Results for crystals that contain gallium: minimum direct gap, density and volume per atom

Using VASP with PBE, I obtained the minimum direct gap, density and volume per atom of 7 crystals that contain gallium, listed in the table below.

```
crystal      structure  minimum direct gap (eV)  density (g/cm³)  volume per atom (Å³)
Al3Ga3WO12          R3                     3.06              5.9                 9.859
Sc2GaIn3N6          Cm                     0.78              6.7                12.092
YScGaN3           Pmmm                     0.89              5.6                12.209
Al8GaInAs10         Cm                     1.19              4.0                24.105
K2NaGaAs2         Ibam                     0.79              3.1                28.359
Ga2Tl2Te3Se       Fmm2                     0.53              6.7                31.314
Ga2Te3              Cc                     0.72              5.3                32.895
```

There is a general tendency for the minimum direct gap to be smaller when the volume per atom is larger. The tendency does not hold for Al8GaInAs10 and Sc2GaIn3N6. The volume per atom of Al8GaInAs10 is larger (24.105 Å³, against 12.092 Å³ for Sc2GaIn3N6). Its minimum direct gap is larger (1.19 eV, against 0.78 eV). Al3Ga3WO12 has the largest minimum direct gap in the table, at 3.06 eV, while the smallest minimum direct gap, 0.53 eV, belongs to Ga2Tl2Te3Se.